## Crystals of space group I-4m2: band gaps

For 10 crystals of space group I-4m2, I calculated the band gaps with HSE03 in VASP. The results are in the table below. Before these calculations, the structures were relaxed with PBEsol. The mean atomic mass in the table is not a result of the calculations. It follows directly from the formula.

```
crystal    band gap (eV)  mean atomic mass (u)
Hg3Te2Se             0.0                   156
Ga2InSb3             0.4                   103
Ga2InAs3             0.8                    80
MgHg2SeS2            1.0                    95
Ga2InP3              1.9                    58
Zn2CdS3              2.6                    57
HfTiO4               3.4                    48
Mg4CdS5              3.6                    37
Be2CdS3              3.6                    38
LaYV2O8              4.2                    38
```

The mean atomic mass and the band gap tend to move in opposite directions: crystals with a higher mean atomic mass mostly show a smaller band gap. This does not hold for LaYV2O8 and Mg4CdS5. The mean atomic mass of LaYV2O8 is higher, at 38 u against 37 u, but its band gap is larger, at 4.2 eV against 3.6 eV. Of the crystals in the table, LaYV2O8 has the largest band gap, at 4.2 eV, and Hg3Te2Se has the smallest band gap, at 0.0 eV.